## The mean nearest-neighbour distance, surface energy and work function of films that contain silver

I ran PBE calculations in VASP 6.6.1 for 7 films that contain silver, and the table collects the resulting mean nearest-neighbour distance, surface energy and work function.

```
crystal       crystal structure    film  mean nearest-neighbour distance (Å)  surface energy (J/m²)  work function (eV)
In2Ag(101)               I4/mcm   6.7 Å                                2.893                   0.46               3.972
KAg3Se2(100)               C2/m  22.6 Å                                2.789                   0.42               4.105
Al2CuAg(010)                 Cm   7.4 Å                                2.574                   0.86               4.155
Al3Ag(111)           Cu3Au type   4.7 Å                                2.876                   0.68               4.257
Al2NiAg(010)               C2/m   8.5 Å                                2.538                   1.25               4.317
Ag2Pd(001)                 Immm  17.3 Å                                2.837                   0.97               4.387
CoAg(10-10)                R-3m   3.9 Å                                2.504                   1.17               4.525
```

Al2NiAg(010) has the highest surface energy here (1.25 J/m²), while KAg3Se2(100) sits at the other end with 0.42 J/m². Crystals with a larger work function mostly turn out to have a higher surface energy as well. The rule does not hold for KAg3Se2(100) compared with In2Ag(101). Its work function is larger (4.105 eV versus 3.972 eV), but its surface energy is lower (0.42 J/m² versus 0.46 J/m²).